We calculated the band gap, effective electron mass and effective hole mass of 8 crystals of space group Cm that contain phosphorus at the r2SCAN level with GPAW. The values are listed in the table below. The crystal structures had previously been relaxed with PBEsol. We note that the mean atomic mass follows from the composition and was not computed. These results do not establish that every crystal considered can be produced, and a number of them remain purely hypothetical.

```
crystal     mean atomic mass (u)  band gap (eV)  electron mass (mₑ)  hole mass (mₑ)
In4AsP3                     78.4          0.801                0.06           0.138
AlIn3As2P2                  72.9          1.107                0.08           0.169
Ga3In3AsP5                  65.3          0.879                0.10           0.188
GaInP2                      61.6          1.567                0.11           0.209
Ga6SbAs2P3                  65.2          0.736                0.12           0.169
AlGaIn4P6                   61.8          1.498                0.13           0.221
Al2Ga4As5P                  61.5          1.467                0.14           0.189
Ga2InP3                     57.9          1.511                0.22           0.288
```

In most cases, a crystal whose effective hole mass is larger also has a band gap that is larger. Ga3In3AsP5 and AlIn3As2P2 provide a counterexample. The effective hole mass of Ga3In3AsP5 is larger (0.188 mₑ against 0.169 mₑ), but the band gap of Ga3In3AsP5 is smaller (0.879 eV against 1.107 eV). Ga3In3AsP5 and Al2Ga4As5P have almost the same effective hole mass (0.188 mₑ and 0.189 mₑ) but clearly different values of band gap (0.879 eV and 1.467 eV). The 5 crystals that contain arsenic have a mean band gap of 0.998 eV, compared with 1.525 eV for the remainder. Across the table, the band gap is largest for GaInP2 (1.567 eV) and smallest for Ga6SbAs2P3 (0.736 eV).